Calculated effective hole mass and effective electron mass of crystals of three elements

Below are the effective hole mass and effective electron mass of 9 crystals of three elements. All values were calculated at the r2SCAN+D4 level with VASP 6.6.1. These values refer to structures relaxed beforehand with r2SCAN.

| crystal | structure | hole mass (mₑ) | electron mass (mₑ) |
|---|---|---|---|
| Ca5ZnO6 | P-6m2 | 3.540 | 0.493 |
| Mg5ZnO6 | P-6m2 | 2.921 | 0.384 |
| SrZnO2 | Pnma | 1.663 | 0.338 |
| Al5GaN6 | P31m | 0.707 | 0.300 |
| SrHgO2 | Pnma | 0.699 | 0.381 |
| CaCu2O2 | I4_1/amd | 0.620 | 0.258 |
| Be7HgTe8 | Pm | 0.341 | 0.267 |
| Cd3HgS4 | Cm | 0.315 | 0.118 |
| MgHg4S5 | I-4 | 0.207 | 0.078 |

On the whole, the effective hole mass follows the effective electron mass: where the effective electron mass is larger, the effective hole mass is usually larger too. One departure from the trend: SrHgO2 has a larger effective electron mass than SrZnO2 (0.381 mₑ versus 0.338 mₑ), while its effective hole mass is smaller (0.699 mₑ versus 1.663 mₑ).

The effective electron mass ranges from 0.078 mₑ for MgHg4S5 to 0.493 mₑ for Ca5ZnO6. Although the effective electron mass is almost identical for Mg5ZnO6 (0.384 mₑ) and SrHgO2 (0.381 mₑ), the effective hole mass differs markedly: 2.921 mₑ against 0.699 mₑ.